# Computed shear modulus, elastic constant C13 and formation energy of crystals of space group P3m1

The shear modulus, elastic constant C13 and formation energy given here for 9 crystals of space group P3m1 were obtained by calculation, using PBEsol as implemented in VASP 6.6.1.

| crystal | shear modulus (GPa) | C13 (GPa) | formation energy (eV/atom) |
|---|---|---|---|
| MgCdHgTe3 | 13.1 | 26.84 | -0.44 |
| CaPb2SbP | 15.4 | 18.65 | -0.40 |
| BaSrHgAs2 | 18.2 | 30.76 | -0.80 |
| CuSbS2 | 30.6 | 57.88 | -0.24 |
| SrAlSnH | 33.7 | 20.13 | -0.49 |
| Ga3As2N | 39.0 | 46.83 | -0.12 |
| AlGa2As3 | 41.9 | 34.53 | -0.35 |
| Hf2TiCN2 | 184.6 | 165.94 | -1.66 |
| Nb2WCN2 | 235.4 | 160.28 | -0.92 |

The highest elastic constant C13 in the table belongs to Hf2TiCN2, at 165.94 GPa. The lowest belongs to CaPb2SbP, at 18.65 GPa. The elastic constant C13 and the shear modulus tend to go together in this table: a higher elastic constant C13 usually comes with a higher shear modulus. Not every pair follows the trend. BaSrHgAs2, whose elastic constant C13 is higher than that of SrAlSnH (30.76 GPa versus 20.13 GPa), has a shear modulus of 18.2 GPa, which is lower than the 33.7 GPa found for SrAlSnH. A further exception is CuSbS2 compared with AlGa2As3: CuSbS2 has the higher elastic constant C13 (57.88 GPa against 34.53 GPa), yet its shear modulus of 30.6 GPa is lower than the 41.9 GPa found for AlGa2As3. Among the crystals, 3 contain nitrogen. Their mean elastic constant C13 is 124.35 GPa, compared with 31.46 GPa for the others.